**Drude plasma energy, product of resistivity and mean free path and Young's modulus for crystals that contain aluminium**

This section collects Drude plasma energy, product of resistivity and mean free path and Young's modulus for 10 crystals that contain aluminium. All values are my own PBE results from VASP 6.6.1.

```
crystal               Drude plasma energy (eV)  resistivity × mean free path (×10⁻¹⁶ Ω m²)  Young's modulus (GPa)
TiAlN2 (P-4m2)                           3.724                                        12.1                    217
NbAlRu2 (P4/mmm)                         3.764                                        20.2                    279
AlCoAgRu (F-43m)                         4.450                                         9.6                    119
AlCo2Ir (P4/mmm)                         4.780                                         8.6                    234
NbAlCo2 (P4/mmm)                         5.172                                         8.3                    238
MnAl (P4/mmm)                            5.436                                         9.7                    206
TiAl3 (Cu3Au type)                       5.894                                         9.3                    172
Be2AlNi3 (P-3m1)                         6.523                                         6.9                    134
Al2Pt (antifluorite)                     7.875                                         8.4                    107
Al2Pd (antifluorite)                     8.260                                         8.0                     91
```

Crystals with a higher Drude plasma energy mostly have a lower Young's modulus. The tendency does not hold for MnAl and AlCoAgRu. Although MnAl has the higher Drude plasma energy, 5.436 eV compared with 4.450 eV, its Young's modulus of 206 GPa is higher than the 119 GPa of AlCoAgRu.

NbAlCo2 and TiAlN2 likewise go against the tendency. Although NbAlCo2 has the higher Drude plasma energy of the two, at 5.172 eV versus 3.724 eV for TiAlN2, its Young's modulus of 238 GPa is higher than that of TiAlN2, which is 217 GPa. At the top end of Young's modulus is NbAlRu2 with 279 GPa. At the bottom end is Al2Pd with 91 GPa.